Given below are refractive index at 193 nm, extinction coefficient at 589 nm, extinction coefficient at 193 nm and reflectance at 589 nm of 7 crystals that contain silicon, as calculated with LDA using GPAW 26.7.0.

```
crystal                    refractive index at 193 nm  extinction coefficient at 589 nm  extinction coefficient at 193 nm  reflectance at 589 nm (%)
RuSi2 (P4/mmm)                                   2.29                             1.339                              2.88                      37.40
SrSiO3 (cubic perovskite)                        2.35                             0.000                              0.10                      11.47
Sr2SiGeO6 (P4/mmm)                               2.45                             0.019                              0.13                      13.93
SiC (P3m1)                                       3.95                             0.000                              1.88                      22.43
SiSe2 (CdI2 type)                                1.93                             0.615                              2.77                      34.04
FeRuSi4 (P4/mmm)                                 2.41                             1.775                              2.70                      42.36
FeSi2 (P4/mmm)                                   2.41                             1.956                              2.74                      44.31
```

At 2.88, the extinction coefficient at 193 nm of RuSi2 is the highest in the table. The lowest is that of SrSiO3, at 0.10. A tendency is seen: as the reflectance at 589 nm rises, the extinction coefficient at 193 nm mostly rises with it. The trend is not followed by FeRuSi4 and SiSe2. The reflectance at 589 nm of FeRuSi4 is higher (42.36 %, against 34.04 % for SiSe2), while the extinction coefficient at 193 nm of FeRuSi4, at 2.70, is lower than the 2.77 of SiSe2. Another exception is given by FeSi2 and RuSi2. The reflectance at 589 nm of FeSi2 is higher, at 44.31 % against 37.40 %, but its extinction coefficient at 193 nm of 2.74 is lower than that of RuSi2, which is 2.88.